**Density of states near the Fermi level and maximum atomic spin moment of crystals of space group Cmmm**

The following table gives calculated density of states near the Fermi level and maximum atomic spin moment for 7 crystals of space group Cmmm. The calculations used optB88-vdW and were carried out in SIESTA. Before these calculations, all structures had been relaxed with PBE.

<table>
<tr><th>crystal</th><th>DOS within 0.2 eV of the Fermi level (states/eV per atom)</th><th>max. spin moment of an atom (μB)</th></tr>
<tr><td>NiRu</td><td>1.831</td><td>0.00</td></tr>
<tr><td>FeRu</td><td>1.323</td><td>2.64</td></tr>
<tr><td>MnFe7</td><td>1.009</td><td>2.23</td></tr>
<tr><td>Fe7Ni</td><td>0.991</td><td>2.47</td></tr>
<tr><td>Fe7Pd</td><td>0.912</td><td>2.67</td></tr>
<tr><td>Fe7Pt</td><td>0.904</td><td>2.68</td></tr>
<tr><td>Mn2Ni2N</td><td>0.741</td><td>2.66</td></tr>
</table>

Sorting by maximum atomic spin moment and by density of states near the Fermi level gives broadly opposite orders, since crystals with a larger maximum atomic spin moment tend to have a lower density of states near the Fermi level. A counterexample: FeRu (maximum atomic spin moment 2.64 μB, density of states near the Fermi level 1.323 states/eV per atom) and MnFe7 (maximum atomic spin moment 2.23 μB, density of states near the Fermi level 1.009 states/eV per atom). The maximum atomic spin moment of FeRu is larger, yet its density of states near the Fermi level is higher. FeRu and Mn2Ni2N have nearly the same maximum atomic spin moment (2.64 μB and 2.66 μB), but clearly different density of states near the Fermi level: 1.323 states/eV per atom against 0.741 states/eV per atom.